## The gap between filled and empty levels and defect formation energy of point defects in crystals that contain silicon

Using PBE in VASP, the gap between filled and empty levels and defect formation energy were calculated for 13 point defects in crystals that contain silicon, and these values make up the table below.

```
crystal    crystal structure                                                                      defect  gap between filled and empty levels (eV)  defect formation energy (eV)
HfSiO4                 I-4m2  Si-on-Hf antisite, +1% biaxial strain in the (001) plane, cell of 24 atoms                                      4.53                           3.1
Si3GeO8                   C2                           Ge-on-Si antisite (site 1 of 2), cell of 24 atoms                                      4.28                           3.6
SiPbC2                 P-4m2                                         Pb-on-Si antisite, cell of 32 atoms                                      0.94                           3.2
AlCuSiSe4                I-4                                         Se-on-Si antisite, cell of 35 atoms                                      0.93                           2.4
Si2Ge                   P3m1                           Si-on-Ge antisite (site 2 of 4), cell of 48 atoms                                      0.54                          −0.1
SiC                      R3m                                  Si vacancy (site 3 of 5), cell of 39 atoms                                      0.36                           6.3
SiGe                    Pmma                                         Si-on-Ge antisite, cell of 32 atoms                                      0.31                           0.0
Si3Ge2                   R3m                                  Si vacancy (site 5 of 6), cell of 39 atoms                                      0.00                           2.2
ZrPtSi                  Pnma                                                Zr vacancy, cell of 23 atoms                                      0.00                           3.8
Si9Ge                     Cm                                  Si vacancy (site 7 of 9), cell of 29 atoms                                      0.00                           3.5
Si3Ge3N8                R-3m                                           Li interstitial, cell of 29 atoms                                      0.00                           2.7
K6Si2O7               P2_1/c                                   K vacancy (site 2 of 3), cell of 29 atoms                                      0.00                           3.0
Si5Ge                   P2/m                                            H interstitial, cell of 25 atoms                                      0.00                           1.4
```

Taking only the 3 crystals that contain oxygen, the mean gap between filled and empty levels is 2.94 eV, while for the remaining crystals it is 0.31 eV. In this table, the defect formation energy and the gap between filled and empty levels do not seem to be related in any clear way.